## Calculated work function and density of states near the Fermi level for films with (110) faces

Below are work function and density of states near the Fermi level of 6 films with (110) faces. All values were calculated in VASP with revPBE. Structures were relaxed beforehand with PBE.

| crystal | crystal structure | film | work function (eV) | DOS within 0.2 eV of the Fermi level (states/eV per atom) |
|---|---|---|---|---|
| Ba2InBi(110) | Amm2 | 5.4 Å | 2.759 | 0.75 |
| MnCoPd2(110) | Pmmm | 4.4 Å | 4.552 | 0.97 |
| WMo3(110) | P4/mmm | 9.0 Å | 4.502 | 0.91 |
| Al2NiCu(110) | P4/mmm | 10.4 Å | 4.570 | 0.36 |
| CoNiW2(110) | Pmmm | 8.7 Å | 4.945 | 1.08 |
| Fe2CoCu(110) | Pmmm | 8.3 Å | 4.648 | 1.01 |

CoNiW2(110) has the highest density of states near the Fermi level (1.08 states/eV per atom), Al2NiCu(110) the lowest density of states near the Fermi level (0.36 states/eV per atom). Density of states near the Fermi level and work function tend to rise together. The trend does not hold for WMo3(110) and Al2NiCu(110). WMo3(110) has the higher density of states near the Fermi level, 0.91 states/eV per atom against 0.36 states/eV per atom, but its work function is smaller, 4.502 eV against 4.570 eV.